**Calculated density of states near the Fermi level and volume per atom of crystals of space group R-3m that contain ruthenium**

All of the numbers in the following table come from calculations with PBEsol, run in the unnamed plane-wave code. They give the density of states near the Fermi level and volume per atom of 15 crystals of space group R-3m that contain ruthenium.

| crystal | DOS within 0.2 eV of the Fermi level (states/eV per atom) | volume per atom (Å³) |
|---|---|---|
| IrRu | 0.89 | 13.69 |
| RuW | 0.92 | 14.60 |
| CoRu | 1.34 | 11.93 |
| Al4NiIr2Ru | 0.46 | 12.95 |
| RhRu | 0.99 | 13.41 |
| Co2Ni2Ru | 1.43 | 11.13 |
| AgRu | 1.29 | 14.83 |
| Al2RuB6 | 0.43 | 8.45 |
| Co3Ru4 | 1.39 | 12.14 |
| Pt3Ru2 | 1.04 | 14.37 |
| Ru4Mo3 | 1.20 | 14.23 |
| PdRuO2 | 0.73 | 11.15 |
| Ir3Ru4 | 0.91 | 13.65 |
| Ru | 0.85 | 13.36 |
| Fe2Ni2Ru | 1.15 | 11.35 |

If we compare the volume per atom with the density of states near the Fermi level, no clear pattern appears in these data. The series CoRu 11.93 Å³, RhRu 13.41 Å³, IrRu 13.69 Å³, in which a single element moves down its group, shows a volume per atom that increases step by step. The volume per atom of Co2Ni2Ru (11.13 Å³) is almost equal to that of PdRuO2 (11.15 Å³), and yet their values of density of states near the Fermi level are clearly apart: 1.43 states/eV per atom for Co2Ni2Ru and 0.73 states/eV per atom for PdRuO2. Reading down the column, we find that the volume per atom is largest for AgRu, at 14.83 Å³, and smallest for Al2RuB6, at 8.45 Å³.